Below are the electron affinity and band gap of 8 films that contain hafnium. All values come from calculations with PBE in VASP.

| crystal | crystal structure | film | electron affinity (eV) | band gap (eV) |
|---|---|---|---|---|
| HfSiC2(11-20) | R3m | 8.3 Å | 3.03 | 0.74 |
| HfC(0001) | P6_3/mmc | 7.0 Å | 3.21 | 0.77 |
| Sr2HfO4(010) | Pbam | 10.3 Å | 1.47 | 2.87 |
| Zr2Hf3O10(001) | – | 8 Å, Zr at the surface | 2.11 | 2.94 |
| HfTiO4(100) | P-42_1m | 4.8 Å | 4.22 | 3.57 |
| HfO2(100) | Pca2_1 | 10.6 Å | 2.91 | 4.12 |
| Li2HfF6(11-20) | P-31m | 7.5 Å | 3.13 | 4.49 |
| HfSiO4(001) | I4_1/a | 10.5 Å | 2.88 | 4.55 |

Sorting the crystals by band gap leaves the electron affinity without any clear order, so the two appear unrelated in this set. No crystal in the table has an electron affinity above that of HfTiO4(100), which is 4.22 eV, and none has one below that of Sr2HfO4(010), which is 1.47 eV.